## Computed density and volume per atom of crystals that contain oxygen

The table below lists the density and volume per atom of 17 crystals that contain oxygen, calculated with PBEsol in VASP. The mean atomic mass in the table is not a result of the calculations. It follows directly from the formula.

<table>
<tr><th>crystal</th><th>structure</th><th>mean atomic mass (u)</th><th>density (g/cm³)</th><th>volume per atom (Å³)</th></tr>
<tr><td>Bi4PIO4</td><td>C2/m</td><td>105.8</td><td>9.118</td><td>19.26</td></tr>
<tr><td>RbTlAu2O4</td><td>Amm2</td><td>93.5</td><td>7.603</td><td>20.41</td></tr>
<tr><td>Hg2GePbO6</td><td>R-3</td><td>77.7</td><td>10.454</td><td>12.34</td></tr>
<tr><td>NbTlO3</td><td>Pbcm</td><td>69.1</td><td>6.535</td><td>17.55</td></tr>
<tr><td>ZnSn2PbO6</td><td>R3</td><td>60.6</td><td>7.971</td><td>12.62</td></tr>
<tr><td>Ba2Zr4SnPbO12</td><td>Amm2</td><td>57.9</td><td>6.658</td><td>14.43</td></tr>
<tr><td>BaTi3Pb2O9</td><td>Cmmm</td><td>56.0</td><td>7.581</td><td>12.26</td></tr>
<tr><td>Fe2PbO4</td><td>Ama2</td><td>54.7</td><td>5.891</td><td>15.42</td></tr>
<tr><td>InSnO4</td><td>I-4m2</td><td>49.6</td><td>5.694</td><td>14.46</td></tr>
<tr><td>Zr3HfO8</td><td>Amm2</td><td>48.3</td><td>7.285</td><td>11.02</td></tr>
<tr><td>La2Nb2O9</td><td>C2/m</td><td>46.7</td><td>5.336</td><td>14.54</td></tr>
<tr><td>Lu2C2O7</td><td>C2/m</td><td>44.2</td><td>7.203</td><td>10.18</td></tr>
<tr><td>NaCaHfNbO6</td><td>F-43m</td><td>43.0</td><td>5.564</td><td>12.85</td></tr>
<tr><td>ZrTi3S4O4</td><td>Cm</td><td>35.6</td><td>3.101</td><td>19.06</td></tr>
<tr><td>TiGe3O8</td><td>P3m1</td><td>32.8</td><td>2.509</td><td>21.72</td></tr>
<tr><td>Na3SbO4</td><td>P-43n</td><td>31.8</td><td>3.502</td><td>15.10</td></tr>
<tr><td>LiCo3O6</td><td>C2/m</td><td>28.0</td><td>4.797</td><td>9.68</td></tr>
</table>

The volume per atom ranges from 9.68 Å³ for LiCo3O6 to 21.72 Å³ for TiGe3O8. In this table, the density and the volume per atom are not related in any clear way. The relation behind all of this is simple. The density equals the mean atomic mass over the volume per atom, and with u and Å³ as units the factor 1.6605 turns it into g/cm³.